## Ionisation energy, electron affinity and minimum direct gap of single layers

The table lists the ionisation energy, electron affinity and minimum direct gap of 8 single layers, all calculated with HSE06@PBE in GPAW. The crystal structures were relaxed beforehand with PBE+D3(BJ), a different method from the one used here.

| crystal | ionisation energy (eV) | electron affinity (eV) | minimum direct gap (eV) |
|---|---|---|---|
| BaSnF4 | 6.376 | 1.2 | 5.567 |
| Li4I2O | 6.661 | 1.2 | 5.688 |
| SnO | 6.038 | 2.7 | 3.611 |
| PbI2 | 6.791 | 3.5 | 3.589 |
| ZrHf3S8 | 6.906 | 4.8 | 2.143 |
| SnS2 | 7.317 | 4.9 | 2.668 |
| SnSe2 | 6.403 | 5.0 | 1.755 |
| In2Cd2O5 | 8.871 | 7.0 | 1.967 |

Looking at minimum direct gap, the range runs from 1.755 eV for SnSe2 up to 5.688 eV for Li4I2O. On the whole, the crystals with a larger minimum direct gap are the ones with a smaller electron affinity. Take SnS2 and ZrHf3S8: the minimum direct gap is larger for SnS2 (2.668 eV against 2.143 eV), but the electron affinity is larger (4.9 eV against 4.8 eV).